# Calculated substitution energy and maximum gap near the Fermi level for point defects in crystals that contain bismuth

Listed here are the substitution energy and maximum gap near the Fermi level of 8 point defects in crystals that contain bismuth. All values were obtained from PBE calculations run in CP2K.

```
crystal   crystal structure                             defect  substitution energy (eV)  max. gap near the Fermi level (eV)
V3Bi3N8                  Pm         Hf-doped, cell of 28 atoms                      −0.8                                 0.7
BiSb3Te6                  –  Br-doped, sheet, cell of 20 atoms                      −0.1                                 0.6
GeBi2Te4                  –   S-doped, sheet, cell of 28 atoms                       0.0                                 0.3
ScBiTeO2               I4mm         Cd-doped, cell of 25 atoms                       0.1                                 0.6
K2TaBiO6              Fm-3m          H-doped, cell of 30 atoms                       1.4                                 1.8
BiPO5                    Cc         Ge-doped, cell of 42 atoms                       1.4                                 1.7
VBi2AsO8                I-4         Cd-doped, cell of 24 atoms                       1.8                                 2.3
ScBiO3                  R3c         Mn-doped, cell of 30 atoms                       4.8                                 1.1
```

In terms of maximum gap near the Fermi level, Cd-doped VBi2AsO8 comes out on top with 2.3 eV, and S-doped GeBi2Te4 at the bottom with 0.3 eV. Where a crystal has a higher substitution energy than another, its maximum gap near the Fermi level is in most cases larger as well.

A counterexample is given by S-doped GeBi2Te4 and Hf-doped V3Bi3N8. Although S-doped GeBi2Te4 has the higher substitution energy (0.0 eV against −0.8 eV), a smaller maximum gap near the Fermi level is obtained for it (0.3 eV against 0.7 eV). The mean maximum gap near the Fermi level is 0.5 eV for the 3 crystals that contain tellurium and 1.5 eV for all others in the table.

All defects are taken as neutral, with energies given relative to the pure elements as the source and sink of atoms.